# Table of transverse speed of sound, shear modulus and longitudinal speed of sound for crystals of space group P3m1

This table holds calculated transverse speed of sound, shear modulus and longitudinal speed of sound for 7 crystals of space group P3m1. The method is PET-MAD-S 1.6, and the program is UPET. Mean atomic mass is given for reference. It is determined by the formula, not computed.

```
crystal,transverse speed of sound (km/s),shear modulus (GPa),mean atomic mass (u),longitudinal speed of sound (km/s)
HfTi2CN2,4.50,167.64,52,7.53
ZrWMo4N6,4.16,171.48,62,7.27
AlWN2,3.87,133.10,60,6.87
Al2CuRh,2.99,58.74,55,5.55
Ta3MoC2,2.84,109.69,110,5.35
Ga3SbAsP,2.75,38.50,73,4.73
GaAgTeSe,1.41,11.15,96,3.26
```

The transverse speed of sound ranges from 1.41 km/s for GaAgTeSe up to 4.50 km/s for HfTi2CN2. Sorted by transverse speed of sound, the crystals stand in exactly the same order as sorted by longitudinal speed of sound, with no exception. Mean transverse speed of sound: 4.18 km/s for the 3 crystals that contain nitrogen, 2.50 km/s for all others. Some of these crystals exist only on paper, and calculations like these do not tell whether all of them can be made.